Band gaps for crystals that contain lead: calculated values

For 8 crystals that contain lead, we calculated band gaps with PW91 as implemented in GPAW, and the results are collected below. Before these calculations, the crystal structures were relaxed with a different method, PBEsol. The mean atomic mass in the table is not a calculated result: it follows directly from the chemical formula.

| crystal | structure | mean atomic mass (u) | band gap (eV) |
|---|---|---|---|
| PbS | rock salt | 119.6 | 0.358 |
| Ge2SnPb3 | P3m1 | 147.6 | 0.000 |
| SnPbO3 | Pnma | 74.8 | 1.585 |
| ZrTaPb2O6 | P4/mmm | 78.3 | 0.000 |
| PbSe | rock salt | 143.1 | 0.208 |
| Nb2SnPbO6 | P4/mmm | 60.8 | 0.000 |
| PbTe | rock salt | 167.4 | 0.773 |
| Si5Pb3 | Amm2 | 95.3 | 0.000 |

In the series PbS 0.358 eV, PbSe 0.208 eV, PbTe 0.773 eV, only one element changes, moving down its group, but the band gap does not change in one direction throughout. There is no obvious pattern linking the band gap to the mean atomic mass in these results.

Keep in mind that PW91 tends to give band gaps smaller than the measured values.